For 11 crystals of space group P6_3/m we calculated the volume per atom and formation energy with MACE-MPA-0, using MACE, and collected the results in the table below. No calculation went into the mean atomic mass. It is derived from the formula of each crystal.

| crystal | mean atomic mass (u) | volume per atom (Å³) | formation energy (eV/atom) |
|---|---|---|---|
| Sb3Te4 | 125 | 34.66 | −0.04 |
| LaCl3 | 61 | 27.36 | −2.57 |
| Nb3Te4 | 113 | 26.39 | −0.50 |
| Sr3CrN3 | 51 | 19.87 | −0.88 |
| SiSb2O7 | 38 | 15.04 | −1.66 |
| SiAs2O7 | 29 | 13.55 | −1.70 |
| SiP2O7 | 20 | 12.02 | −2.48 |
| SiN2O7 | 17 | 10.19 | −0.42 |
| GdH3O3 | 30 | 9.21 | −2.08 |
| DyH3O3 | 31 | 8.84 | −2.12 |
| YH3O3 | 20 | 8.82 | −2.10 |

Across the table, a higher mean atomic mass tends to go with a larger volume per atom. Compare DyH3O3 with SiP2O7. Although DyH3O3 has the higher mean atomic mass (31 u, against 20 u), its volume per atom of 8.84 Å³ is smaller than the 12.02 Å³ of SiP2O7.